# Elastic constant C11 and Debye temperature for a set of crystals of space group I-4m2

The values below are calculated, not measured. They give the elastic constant C11 and Debye temperature of 8 crystals of space group I-4m2, from PET-MAD-S 1.6 runs in UPET 0.3.1. The calculations do not give the mean atomic mass. We obtain it from the formula.

```
crystal	C11 (GPa)	mean atomic mass (u)	elastic Debye temperature (K)
AlGa2Sb3	91.85	89	251.0
Zr2Hf2CN2	390.19	83	510.7
AlGa2SbAs2	118.48	73	314.2
Zn5Se4S	111.58	67	291.7
AlGa2As3	126.15	65	338.7
GaIn2N3	267.89	57	442.3
AlGa2P3	152.33	43	448.2
Zn3Be2SeS4	145.84	42	424.4
```

Of all crystals here, Zr2Hf2CN2 has the highest elastic constant C11. Its value is 390.19 GPa. The lowest elastic constant C11 belongs to AlGa2Sb3, with 91.85 GPa. The table shows a trend. When the Debye temperature is higher, the elastic constant C11 is mostly higher too. Among the departures from this tendency is AlGa2P3. Its Debye temperature of 448.2 K exceeds the 442.3 K of GaIn2N3, whereas its elastic constant C11 (152.33 GPa) is lower than the 267.89 GPa found for GaIn2N3.